**Calculated mean nearest-neighbour distance and density for crystals that contain bismuth**

The mean nearest-neighbour distance and density shown here for 9 crystals that contain bismuth come from r2SCAN calculations run in VASP. Mean atomic masses in the table follow from the formulas and are not results of the calculations.

```json
[
  {"crystal": "AlInBiAs (Pmm2)", "mean nearest-neighbour distance (Å)": 2.62, "mean atomic mass (u)": 106.43, "density (g/cm³)": 5.861},
  {"crystal": "Al2InBi3 (P3m1)", "mean nearest-neighbour distance (Å)": 2.79, "mean atomic mass (u)": 132.62, "density (g/cm³)": 6.373},
  {"crystal": "Na2Sn5Bi (I4/mmm)", "mean nearest-neighbour distance (Å)": 3.34, "mean atomic mass (u)": 106.06, "density (g/cm³)": 6.579},
  {"crystal": "Ba2ScBiO6 (P4/mmm)", "mean nearest-neighbour distance (Å)": 2.24, "mean atomic mass (u)": 62.46, "density (g/cm³)": 6.935},
  {"crystal": "InBi3Te5Se (Cm)", "mean nearest-neighbour distance (Å)": 2.97, "mean atomic mass (u)": 145.87, "density (g/cm³)": 7.030},
  {"crystal": "CuBiTe2 (R-3m)", "mean nearest-neighbour distance (Å)": 2.93, "mean atomic mass (u)": 131.93, "density (g/cm³)": 8.142},
  {"crystal": "Rh2Bi2O7 (Fd-3m)", "mean nearest-neighbour distance (Å)": 2.06, "mean atomic mass (u)": 66.89, "density (g/cm³)": 8.983},
  {"crystal": "TaNbBiAs (Cm)", "mean nearest-neighbour distance (Å)": 2.67, "mean atomic mass (u)": 139.44, "density (g/cm³)": 11.498},
  {"crystal": "AuBi3 (Cu3Au type)", "mean nearest-neighbour distance (Å)": 3.40, "mean atomic mass (u)": 205.98, "density (g/cm³)": 12.282}
]
```

As a rule, a larger mean nearest-neighbour distance goes with a higher mean atomic mass in this table, though not in every case. Na2Sn5Bi and TaNbBiAs go against this tendency. The mean nearest-neighbour distance of Na2Sn5Bi is larger (3.34 Å against 2.67 Å), but its mean atomic mass is lower (106.06 u against 139.44 u). Mean nearest-neighbour distance ranges from 2.06 Å for Rh2Bi2O7 to 3.40 Å for AuBi3.